My calculations with r2SCAN in GPAW gave the electron affinity and band gap of the 12 films that contain oxygen shown in the table.

| crystal | crystal structure | film | electron affinity (eV) | band gap (eV) |
|---|---|---|---|---|
| MgGeO2(001) | Pnma | 10.1 Å | 3.539 | 2.059 |
| ZrO2(100) | P4_2/nmc | 5.4 Å | 1.939 | 3.040 |
| Al2O3(11-20) | R3m | 9.1 Å | 2.817 | 4.147 |
| HfO2(110) | I4_1/amd | 4.2 Å | 2.159 | 3.399 |
| YClO(100) | P4/nmm | 5.8 Å | 1.849 | 4.401 |
| YAlO3(11-20) | R-3c | 8.0 Å | 2.070 | 4.640 |
| SiGeO4(010) | Cmmm | 12.3 Å | 5.059 | 3.075 |
| Cs2O(11-20) | R-3m | 12.4 Å | 0.978 | 1.094 |
| TiGeO4(100) | I-4m2 | 7.4 Å | 4.182 | 3.408 |
| SnO2(001) | P4_2/mnm | 8.0 Å | 5.603 | 1.100 |
| BaTeO3(001) | P2_1/m | 6.8 Å | 1.239 | 4.103 |
| BaO2(001) | I4/mmm | 10.1 Å | 1.798 | 2.786 |

I also checked whether the band gap depends on the electron affinity, but the values in the table show no clear link. At the top of the range for band gap is YAlO3(11-20) with 4.640 eV, and at the bottom is Cs2O(11-20) with 1.094 eV.